### Computed Fermi velocity and volume per atom for a set of crystals that contain hafnium

Calculations with optB88-vdW in SIESTA 5.4.2 supply the Fermi velocity and volume per atom of the 10 crystals that contain hafnium shown below.

```
crystal             mean Fermi velocity (×10⁵ m/s)  volume per atom (Å³)
HfTe2 (CdI2 type)                             3.77                  31.3
HfPd (CsCl type)                              5.35                  18.2
HfIr3 (Cu3Au type)                            4.87                  15.6
HfVSi2 (Pmmm)                                 3.88                  15.6
ZrHfB2 (P4/mmm)                               6.41                  14.5
HfTaC2 (P-6m2)                                6.07                  14.0
HfGeN2 (P4/mmm)                               6.89                  12.2
ZrHfN2 (P4/mmm)                               9.87                  12.0
HfN (rock salt)                              10.77                  11.7
HfTiCN (P4/mmm)                               6.62                  11.1
```

A tendency is apparent: the volume per atom is mostly smaller in those crystals where the Fermi velocity is higher. The tendency does not hold for ZrHfN2 and HfTiCN. With a Fermi velocity of 9.87 ×10⁵ m/s, ZrHfN2 lies above HfTiCN at 6.62 ×10⁵ m/s, yet the volume per atom of ZrHfN2 is larger, with 12.0 Å³ against 11.1 Å³. The Fermi velocity ranges from 3.77 ×10⁵ m/s for HfTe2 to 10.77 ×10⁵ m/s for HfN.